This table covers 6 lithium vacancies. It shows the maximum gap near the Fermi level and defect formation energy of each. The values were computed with PBEsol, using CP2K.

```
crystal    crystal structure                                                               defect  max. gap near the Fermi level (eV)  defect formation energy (eV)
Li2S                  I4/mmm  Li vacancy, −1% biaxial strain in the (001) plane, cell of 47 atoms                                 3.2                           1.4
LiAsSe2                 C2/m                                         Li vacancy, cell of 31 atoms                                 0.2                           2.9
RbLiSe                P4/nmm                                         Li vacancy, cell of 23 atoms                                 2.3                           2.9
LiAlBr4                 Cmmm                                         Li vacancy, cell of 47 atoms                                 2.2                           3.4
LiH2N                    I-4                          Li vacancy (13-fold site), cell of 31 atoms                                 2.6                           3.4
Li2NbSbO6                R-3                                         Li vacancy, cell of 39 atoms                                 2.8                           5.2
```

The Li vacancy in Li2NbSbO6 has the highest defect formation energy in the table, at 5.2 eV. The Li vacancy in Li2S has the lowest, at 1.4 eV. The defect formation energy does not follow the maximum gap near the Fermi level in any clear way here.